Calculated effective hole mass and band gap for crystals that contain oxygen

This file covers 11 crystals that contain oxygen. Their effective hole mass and band gap are results of calculations with r2SCAN in GPAW, not measured values. Mean atomic masses are derived from the formulas and do not depend on the calculations.

| crystal | structure | hole mass (mₑ) | mean atomic mass (u) | band gap (eV) |
|---|---|---|---|---|
| ZrHf2O6 | P-3m1 | 0.709 | 60.47 | 4.087 |
| Y4Hf2TiSnO14 | C2/m | 1.105 | 50.14 | 3.548 |
| NbCu3S2O2 | Cmm2 | 1.129 | 47.46 | 1.529 |
| NaLaZrHfO6 | I-4 | 1.224 | 52.76 | 4.389 |
| Si3GeO8 | C2/m | 1.276 | 23.74 | 4.827 |
| Lu3NbO7 | Cmmm | 1.544 | 66.35 | 3.002 |
| Zr2SiGeO8 | I-4 | 1.556 | 34.26 | 4.668 |
| CaZrHfPbO6 | R3m | 1.627 | 61.30 | 4.161 |
| ZnGe3O7 | C2 | 1.729 | 35.93 | 2.951 |
| MoPb2O5 | C2/m | 2.024 | 73.79 | 3.017 |
| Sc2AlInSi4O14 | C2 | 2.711 | 25.82 | 4.589 |

The band gap does not follow the effective hole mass in any evident way within this set. For the 4 crystals that contain hafnium, the effective hole mass averages 1.166 mₑ. The other crystals average 1.710 mₑ.